### Table of ionisation energy and minimum direct gap for films that contain aluminium

Calculated ionisation energy and minimum direct gap for 6 films that contain aluminium. Method: HSE03. Code: the unnamed code. Geometry came from an earlier relaxation with PBEsol, not with the method used here.

```
crystal            crystal structure    film  ionisation energy (eV)  minimum direct gap (eV)
ScAlGaN3(11-20)                 P3m1   4.8 Å                   4.955                    2.305
TaAlO4(001)                     C2/m  12.3 Å                   7.769                    5.384
AlIn4As2P3(11-20)                R3m   6.2 Å                   5.499                    1.124
AlInP2(110)                   Pmc2_1  10.4 Å                   5.799                    2.102
AlGa4P5(11-20)                   R3m   7.7 Å                   5.824                    2.158
AlBiO3(11-20)                    R-3   7.6 Å                   6.696                    3.648
```

Ionisation energy and minimum direct gap tend to rise together here. There are exceptions. AlInP2(110) and ScAlGaN3(11-20) go against this. Ionisation energy: 5.799 eV for AlInP2(110), 4.955 eV for ScAlGaN3(11-20). Minimum direct gap: 2.102 eV for AlInP2(110), 2.305 eV for ScAlGaN3(11-20). So AlInP2(110) has the higher ionisation energy but the smaller minimum direct gap.